## Minimum direct gaps across a set of crystals that contain oxygen

For 7 crystals that contain oxygen I calculated the minimum direct gaps with LAK, using VASP. The results are in the table. The geometries came from an earlier relaxation with PBEsol. Unlike the other columns, the mean atomic mass came from the formula alone.

| crystal | structure | minimum direct gap (eV) | mean atomic mass (u) |
|---|---|---|---|
| RbTlO | P4/nmm | 1.188 | 101.9 |
| Ti2SnPb3O9 | P4/mmm | 2.316 | 65.3 |
| SrMgHfPbO6 | Pmm2 | 2.456 | 59.4 |
| SrCaHfSnO6 | F-43m | 4.768 | 52.1 |
| SrZrO3 | I4/mcm | 4.509 | 45.4 |
| MnCO3 | R-3c | 3.505 | 23.0 |
| SiO2 | P6_222 | 6.136 | 20.0 |

SiO2 had the largest minimum direct gap in the table (6.136 eV), and RbTlO had the smallest minimum direct gap (1.188 eV). There was a general tendency for a higher mean atomic mass to go with a smaller minimum direct gap. This did not hold for SrCaHfSnO6 compared with MnCO3. With a higher mean atomic mass of 52.1 u against 23.0 u, SrCaHfSnO6 still had a larger minimum direct gap, 4.768 eV against 3.505 eV.